Using UPET with PET-OMAD-S, Debye temperature, Young's modulus, Poisson's ratio and lattice parameter a were computed for 6 crystals of space group P2_1/c that contain selenium, and these values make up the table below.

| crystal | elastic Debye temperature (K) | Young's modulus (GPa) | Poisson's ratio | a (Å) |
|---|---|---|---|---|
| WSe3 | 211.17 | 66 | 0.309 | 6.249 |
| PdSeS | 220.85 | 50 | 0.279 | 5.659 |
| HfSe2 | 253.02 | 96 | 0.231 | 6.196 |
| ZrSe2 | 277.14 | 86 | 0.247 | 6.226 |
| TaInSe2S2 | 291.22 | 102 | 0.277 | 6.293 |
| MgBeSe4 | 353.95 | 103 | 0.236 | 6.123 |

Of all entries, WSe3 shows the highest Poisson's ratio (0.309), while HfSe2 shows the lowest (0.231). Next, set Young's modulus against Poisson's ratio. On the whole, the crystals with a higher Young's modulus are those with a lower Poisson's ratio. WSe3 runs against this trend. Its Young's modulus is higher than that of PdSeS (66 GPa against 50 GPa), yet its Poisson's ratio is higher (0.309 against 0.279).